The band gap, surface energy, electron affinity and mean nearest-neighbour distance reported here for 11 films with (001) faces are calculated values. I obtained them with PBE, as implemented in the unnamed code, and list them in the table.

| crystal | crystal structure | film | band gap (eV) | surface energy (J/m²) | electron affinity (eV) | mean nearest-neighbour distance (Å) |
|---|---|---|---|---|---|---|
| HfTiO4(001) | P2/c | 10.3 Å | 2.267 | 1.037 | 3.824 | 1.95 |
| In2MoO6(001) | P4_2/mnm | 14.4 Å | 1.091 | 1.073 | 3.584 | 1.98 |
| WPbO4(001) | I4_1/a | 6.1 Å | 3.665 | 0.209 | 3.684 | 1.92 |
| SiGeO4(001) | P2_1/c | 9.4 Å | 2.642 | 1.345 | 4.458 | 1.74 |
| GaInO3(001) | C2/m | 11.9 Å | 0.512 | 1.262 | 5.967 | 1.92 |
| GeSnO4(001) | P2_1/c | 5.1 Å | 1.160 | 1.131 | 6.208 | 1.86 |
| SnF2(001) | P4_12_12 | 19.3 Å | 3.358 | 0.162 | 2.595 | 2.11 |
| TiO2(001) | P2_1/c | 10.0 Å | 2.730 | 0.507 | 4.888 | 1.84 |
| Mg2ZnO3(001) | Immm | 4.5 Å | 0.401 | 2.157 | 3.507 | 2.10 |
| MgO(001) | rock salt | 4.3 Å | 3.296 | 0.879 | 1.970 | 2.13 |
| CaBr2(001) | rutile | 6.6 Å | 4.011 | 0.334 | 2.231 | 2.81 |

The mean nearest-neighbour distance and the electron affinity broadly run against each other in this table. A larger mean nearest-neighbour distance usually comes with a smaller electron affinity. The trend breaks down for GaInO3(001) relative to SiGeO4(001). Its mean nearest-neighbour distance is larger, at 1.92 Å against 1.74 Å, but its electron affinity is larger, at 5.967 eV against 4.458 eV. Of the crystals in the table, GeSnO4(001) has the largest electron affinity, 6.208 eV, and MgO(001) has the smallest, 1.970 eV.